# Mean nearest-neighbour distance and surface energy for a set of films that contain bismuth

For 6 films that contain bismuth, the table gives the mean nearest-neighbour distance and surface energy as calculated with PBEsol in VASP.

| crystal | crystal structure | film | mean nearest-neighbour distance (Å) | surface energy (J/m²) |
|---|---|---|---|---|
| BiSb3(11-20) | R3m | 8.7 Å | 2.92 | 0.40 |
| ZrCoBi(110) | half-Heusler | 6.5 Å | 2.57 | 1.69 |
| BiSbTe2S(010) | Pm | 6.3 Å | 2.72 | 0.45 |
| InBi(100) | P4/nmm | 4.9 Å | 3.16 | 0.40 |
| IrBi2(010) | P2_1/c | 6.8 Å | 2.67 | 0.89 |
| LiBiO3(11-20) | R-3c | 5.4 Å | 2.00 | 1.04 |

In the table, InBi(100) has the largest mean nearest-neighbour distance, at 3.16 Å, and LiBiO3(11-20) has the smallest mean nearest-neighbour distance, at 2.00 Å. In most cases, a crystal whose surface energy is higher has a smaller mean nearest-neighbour distance. An exception: ZrCoBi(110), with a higher surface energy than LiBiO3(11-20) (1.69 J/m² against 1.04 J/m²), has a mean nearest-neighbour distance of 2.57 Å, which is larger than the 2.00 Å of LiBiO3(11-20).